What the table holds is the distance to the site's neighbours and change in volume per atom of 6 point defects in crystals that contain zirconium, and every value comes from a PW91 calculation run in SIESTA.

| crystal | crystal structure | defect | mean distance to neighbours (Å) | change in volume (%) |
|---|---|---|---|---|
| ZrHf2TiO8 | Pmm2 | N-doped, cell of 24 atoms | 1.9682 | 0.69 |
| ZrTiPb2O6 | Amm2 | 8.33% N | 2.1797 | 0.15 |
| BaZr2PbO6 | Pmm2 | 16.7% F | 2.1853 | 1.58 |
| Zr2HfTiN4 | P4/mmm | 12.5% W | 2.2348 | -1.25 |
| ZrHf4N5 | Immm | 20% O | 2.3140 | 0.14 |
| Ba2ZrTiO6 | Fm-3m | Pb-doped, cell of 40 atoms | 2.9082 | -0.41 |

On the whole, distance to the site's neighbours and change in volume per atom pull in opposite directions, in the sense that crystals whose distance to the site's neighbours is larger mostly have a smaller change in volume per atom. Take BaZr2PbO6 with 16.7% F and N-doped ZrHf2TiO8, though. The distance to the site's neighbours of BaZr2PbO6 with 16.7% F is larger, 2.1853 Å to 1.9682 Å, but its change in volume per atom, at 1.58 %, is larger than the 0.69 % of N-doped ZrHf2TiO8. Nothing in the table has a distance to the site's neighbours above that of Pb-doped Ba2ZrTiO6, 2.9082 Å, or below that of N-doped ZrHf2TiO8, 1.9682 Å. Look at ZrTiPb2O6 with 8.33% N and BaZr2PbO6 with 16.7% F. Their distance to the site's neighbours is nearly the same (2.1797 Å, 2.1853 Å), but the change in volume per atom is not: 0.15 % for ZrTiPb2O6 with 8.33% N, 1.58 % for BaZr2PbO6 with 16.7% F.